This table holds calculated maximum atomic spin moment, substitution energy and maximum gap near the Fermi level for 10 scandium-doped crystals. The method was r2SCAN, and the program was the unnamed code.

| crystal | crystal structure | defect | max. spin moment of an atom (μB) | substitution energy (eV) | max. gap near the Fermi level (eV) |
|---|---|---|---|---|---|
| SrHfO3 | Pnma | Sc-doped, cell of 40 atoms | 0.093 | 3.18 | 4.8 |
| HfGeO4 | I4_1/a | Sc-doped, cell of 24 atoms | 0.078 | 3.03 | 4.9 |
| CaClF | P6_3/mmc | Sc-doped, cell of 24 atoms | 0.524 | 2.13 | 5.1 |
| Sr2Ti3O8 | C2/m | Sc-doped, cell of 26 atoms | 0.203 | 1.85 | 3.1 |
| Sr3V2O8 | R-3m | Sc-doped, cell of 52 atoms | 0.121 | 1.75 | 3.7 |
| CaAl2O4 | P2_1/m | Sc-doped, cell of 28 atoms | 0.596 | 1.64 | 4.7 |
| LiLa2FeO6 | R-3 | Sc-doped, cell of 40 atoms | 2.447 | 1.51 | 1.3 |
| CaWO4 | I4_1/a | Sc-doped, cell of 48 atoms | 0.191 | 1.16 | 3.9 |
| CaMoO4 | I4_1/a | Sc-doped, cell of 48 atoms | 0.229 | 0.58 | 3.3 |
| PbTiO3 | P4mm | Sc-doped, cell of 40 atoms | 0.157 | -3.79 | 2.2 |

Broadly, substitution energy rises with maximum gap near the Fermi level. The tendency fails for Sc-doped CaWO4 and Sc-doped Sr2Ti3O8: maximum gap near the Fermi level 3.9 eV against 3.1 eV, substitution energy 1.16 eV against 1.85 eV. The crystal with the larger maximum gap near the Fermi level, Sc-doped CaWO4, has the lower substitution energy. The largest maximum gap near the Fermi level is that of Sc-doped CaClF, at 5.1 eV, and the smallest is that of Sc-doped LiLa2FeO6, at 1.3 eV. The defects carry no charge, and their energies assume exchange of atoms with the pure elements.